## Change in volume per atom, substitution energy and gap between filled and empty levels of point defects in crystals that contain hydrogen

This table reports calculated change in volume per atom, substitution energy and gap between filled and empty levels for 9 point defects in crystals that contain hydrogen. The calculations were made with PBEsol in the unnamed code.

| crystal | crystal structure | defect | change in volume (%) | substitution energy (eV) | gap between filled and empty levels (eV) |
|---|---|---|---|---|---|
| PH4F | P6_3mc | Se-doped, cell of 36 atoms | 7.72 | 4.920 | 0.0 |
| KCuH3 | I4/mcm | Rb-doped, cell of 40 atoms | 1.57 | 0.141 | 0.0 |
| Li4HN | I4_1/a | C-doped, cell of 24 atoms | 2.84 | 3.945 | 0.0 |
| MnHO2 | P2_1/c | N-doped, cell of 32 atoms | -2.37 | 2.701 | 0.1 |
| LiHS | Ama2 | Pb-doped, cell of 48 atoms | 3.37 | 3.462 | 0.4 |
| MnNiHO3 | Cmc2_1 | Au-doped, cell of 24 atoms | 3.18 | 4.063 | 0.5 |
| AlHO2 | Pa-3 | P-doped, cell of 32 atoms | 12.16 | 9.007 | 0.6 |
| Zn2PHO5 | P-1 | Cu-doped, cell of 36 atoms | -0.23 | 2.292 | 0.7 |
| ZnH4SeN2 | P2_1 | Cd-doped, cell of 32 atoms | 3.46 | 0.419 | 2.2 |

I find no clear connection between the change in volume per atom and the gap between filled and empty levels of these crystals.

I treat the defects as neutral and give their energies for exchange of atoms with the pure elements.